## A table of volume per atom and band gap for crystals of space group I4/m that contain tellurium

The table lists the volume per atom and band gap of 8 crystals of space group I4/m that contain tellurium, which I calculated with PBEsol in Quantum ESPRESSO 7.5. Only the mean atomic mass is not a calculated quantity here, since it follows from the formula.

| crystal | mean atomic mass (u) | volume per atom (Å³) | band gap (eV) |
|---|---|---|---|
| Tl2Te5 | 149.54 | 33.39 | 0.000 |
| In2Te5 | 123.95 | 33.03 | 0.700 |
| Ga2Te5 | 111.06 | 30.03 | 0.709 |
| Pb5TeS4 | 129.18 | 27.22 | 0.176 |
| B2Te5 | 94.23 | 25.42 | 0.602 |
| Zr5Te4 | 107.39 | 24.37 | 0.000 |
| Sr2CdTeS6 | 60.76 | 24.18 | 0.000 |
| Nb5Te4 | 108.33 | 21.40 | 0.000 |

The largest volume per atom I found is that of Tl2Te5 (33.39 Å³). The smallest volume per atom is that of Nb5Te4 (21.40 Å³). Most crystals with a higher mean atomic mass also have a larger volume per atom. Compared with B2Te5, Nb5Te4 has a higher mean atomic mass (108.33 u against 94.23 u) and still a volume per atom that is smaller (21.40 Å³ against 25.42 Å³).